For 10 crystals that contain tellurium, Quantum ESPRESSO calculations at the PBEsol level give the Poisson's ratio, effective electron mass, longitudinal speed of sound and mean nearest-neighbour distance shown below.

```
crystal	structure	Poisson's ratio	electron mass (mₑ)	longitudinal speed of sound (km/s)	mean nearest-neighbour distance (Å)
AlAgTe2	P-4m2	0.3549	0.091	3.7	2.67
ZnCd3TeSe3	P3m1	0.3548	0.058	3.6	2.59
MgCd2Te2Se	P3m1	0.3490	0.094	3.4	2.71
Zn6Te3Se2S	P3m1	0.3089	0.098	4.1	2.47
BaPb3Te4	Pm-3m	0.2832	0.127	3.0	3.29
SrMgTe2	R-3m	0.2673	0.357	3.8	3.07
Ba2TeS	P4/mmm	0.2645	0.353	3.7	3.34
Sr3Te2Se	P-6m2	0.2599	0.475	3.7	3.23
LiYTe2	R-3m	0.2455	0.344	3.5	3.00
Li8TeS3	Pm-3m	0.1959	0.388	5.7	2.52
```

The highest Poisson's ratio belongs to AlAgTe2 (0.3549), the lowest to Li8TeS3 (0.1959). As Poisson's ratio rises, effective electron mass mostly falls.

Compare SrMgTe2 with LiYTe2. With 0.2673, SrMgTe2 has the higher Poisson's ratio (against 0.2455), yet its effective electron mass of 0.357 mₑ is larger than the 0.344 mₑ of LiYTe2. Averaged over the 4 crystals that contain selenium, the Poisson's ratio is 0.3181. Over the remaining crystals it is 0.2686.